I have now computed defect formation energy, maximum shift of a host atom and outward shift of the neighbours for 18 point defects in crystals that contain aluminium with PET-OMat-S, running UPET 0.3.1, and the results are collected in the following table.

| crystal | crystal structure | defect | defect formation energy (eV) | max. shift of a host atom (Å) | mean outward shift of neighbours (Å) |
|---|---|---|---|---|---|
| AlGaIn6N8 | P3m1 | N vacancy (site 3 of 4), cell of 31 atoms | 1.3 | 0.18 | -0.032 |
| Al5Ni2 | C2/m | Al vacancy (next to 10 Al and 2 Ni), cell of 27 atoms | 0.4 | 0.22 | -0.071 |
| AlBAs2 | P-4m2 | As-on-Al antisite, cell of 32 atoms | 2.2 | 0.11 | 0.108 |
| Ga3AlAs4 | Pm-3m | Al-on-Ga antisite, cell of 32 atoms | -0.4 | 0.06 | -0.051 |
| GaAlAs2 | R3m | As-on-Al antisite, cell of 28 atoms | 2.2 | 0.14 | 0.135 |
| Al2CoRh | P4/mmm | Rh-on-Co antisite, cell of 32 atoms | -0.9 | 0.04 | 0.043 |
| Al3GaSb2As2 | Amm2 | Sb-on-Al antisite (site 2 of 2), cell of 32 atoms | 1.8 | 0.30 | 0.237 |
| Al2AsP | R3m | P-on-Al antisite (next to 3 As and 1 P), cell of 64 atoms | 2.4 | 0.04 | 0.000 |
| AlN | – | N-on-Al antisite, sheet, cell of 32 atoms | 5.9 | 0.35 | -0.354 |
| AlSb | wurtzite | Al vacancy, +2.25% biaxial strain in the (0001) plane, cell of 35 atoms | 2.2 | 0.24 | -0.201 |
| Al4PN3 | Pm | Al vacancy (site 1 of 4), +1.5% biaxial strain in the (001) plane, cell of 31 atoms | 2.8 | 0.57 | 0.258 |
| GaAlN2 | P3m1 | Al vacancy, cell of 35 atoms | 9.2 | 0.23 | 0.217 |
| Al4GaInSb6 | P3m1 | Al-on-Sb antisite (site 4 of 6), cell of 36 atoms | 1.6 | 0.14 | -0.121 |
| Al5Rh4Ir | P4/m | Rh vacancy, cell of 29 atoms | 2.1 | 0.11 | -0.109 |
| AlGaIn2As4 | R3m | Al-on-As antisite (next to 1 Ga and 3 In), cell of 32 atoms | 2.0 | 0.10 | 0.030 |
| InAlSb2 | P-4m2 | Sb-on-Al antisite, +1% biaxial strain in the (001) plane, cell of 32 atoms | 1.4 | 0.25 | 0.253 |
| Al7Cu | C2/m | Cu-on-Al antisite (site 3 of 4), cell of 32 atoms | -0.2 | 0.08 | -0.042 |
| AlInCu2O4 | Pnnm | In vacancy, cell of 31 atoms | 5.2 | 0.09 | 0.087 |

The outward shift of the neighbours ranges from -0.354 Å for the N-on-Al antisite in AlN to 0.258 Å for the Al vacancy in Al4PN3. As far as these results go, there is no clear link between defect formation energy and outward shift of the neighbours.

The defect energies are for atoms exchanged with the pure elements, and all defects are neutral.